Listed below are 10 sheets that contain arsenic. Their energy above the bulk and band gap were calculated in Quantum ESPRESSO with PBE+D3(BJ).

| crystal | form | energy above the bulk (J/m²) | band gap (eV) |
|---|---|---|---|
| Si3As2O9 | single layer | 0.454 | 5.296 |
| AsI3 | 3 layers | 0.223 | 1.982 |
| LuTlAsCl | single layer | 0.266 | 1.817 |
| As4Se3S3 | single layer | 0.460 | 0.866 |
| GaSb2AsP2 | single layer | 0.475 | 0.518 |
| Bi3AsSe6 | 2 layers | 0.410 | 0.428 |
| GaAsP2 | single layer | 0.829 | 0.302 |
| As2TeC2 | single layer | 0.729 | 0.000 |
| Ga2SbAs | 2 layers | 0.715 | 0.000 |
| GaB3AsN3 | 2 layers | 0.464 | 0.000 |

- Of all entries, GaAsP2 has the highest energy above the bulk and AsI3 the lowest energy above the bulk, with 0.829 J/m² and 0.223 J/m².
- Mostly, a crystal with a higher energy above the bulk has a smaller band gap.
- Against the trend, Si3As2O9 has a higher energy above the bulk than LuTlAsCl, 0.454 J/m² against 0.266 J/m², while its band gap of 5.296 eV is larger than the 1.817 eV of LuTlAsCl.
- Likewise, As4Se3S3 has a higher energy above the bulk than Bi3AsSe6 (0.460 J/m² against 0.410 J/m²) but a larger band gap (0.866 eV against 0.428 eV).